The table below lists the distance to the site's neighbours, change in volume per atom and substitution energy of 12 gallium-doped crystals, all calculated with r2SCAN in the unnamed code.

| crystal | crystal structure | defect | mean distance to neighbours (Å) | change in volume (%) | substitution energy (eV) |
|---|---|---|---|---|---|
| PbO2 | Pbcn | Ga-doped, cell of 24 atoms | 2.0093 | −2.86 | −0.585 |
| InBiO3 | R3c | Ga-doped, cell of 40 atoms | 2.0500 | −1.78 | −0.321 |
| Cd5HgO6 | C2/m | Ga-doped, cell of 36 atoms | 2.0706 | −0.85 | −1.322 |
| HgS | P6_3mc | Ga-doped, cell of 36 atoms | 2.3231 | −0.67 | −0.990 |
| NbAl2Ni | I-4m2 | Ga-doped, cell of 36 atoms | 2.7473 | −0.05 | 0.105 |
| Ti2SiGe | C2/m | Ga-doped, cell of 28 atoms | 2.8139 | −0.01 | 0.040 |
| MnPt3 | Cu3Au type | Ga-doped, cell of 32 atoms | 2.7644 | 0.06 | 0.337 |
| ZnCN2 | I-42d | Ga-doped, cell of 32 atoms | 1.7557 | 0.57 | 3.703 |
| Si2Ge | Cm | Ga-doped, cell of 24 atoms | 2.4052 | 0.60 | 0.434 |
| TiMoSi | Ima2 | Ga-doped, cell of 24 atoms | 2.5818 | 0.68 | 1.034 |
| HfTi2VO8 | Cmm2 | Ga-doped, cell of 24 atoms | 1.9927 | 1.02 | 3.943 |
| AlAgO2 | R-3m | Ga-doped, cell of 28 atoms | 1.9818 | 1.24 | 3.114 |

Looking down the substitution energy column, the largest value belongs to Ga-doped HfTi2VO8 (3.943 eV) and the smallest to Ga-doped Cd5HgO6 (−1.322 eV). Crystals with a higher substitution energy mostly have a larger change in volume per atom as well. Check Ga-doped PbO2 and Ga-doped Cd5HgO6 for yourself. Ga-doped PbO2 has the higher substitution energy (−0.585 eV, against −1.322 eV for Ga-doped Cd5HgO6), yet its change in volume per atom (−2.86 %) is smaller than that of Ga-doped Cd5HgO6 (−0.85 %). Likewise, Ga-doped InBiO3 and Ga-doped HgS do not follow the tendency. For Ga-doped InBiO3 we find a substitution energy of −0.321 eV and a change in volume per atom of −1.78 %, for Ga-doped HgS a substitution energy of −0.990 eV and a change in volume per atom of −0.67 %. So Ga-doped InBiO3 has the higher substitution energy, while its change in volume per atom is smaller. We consider neutral defects only, with energies given for atoms exchanged with the pure elements.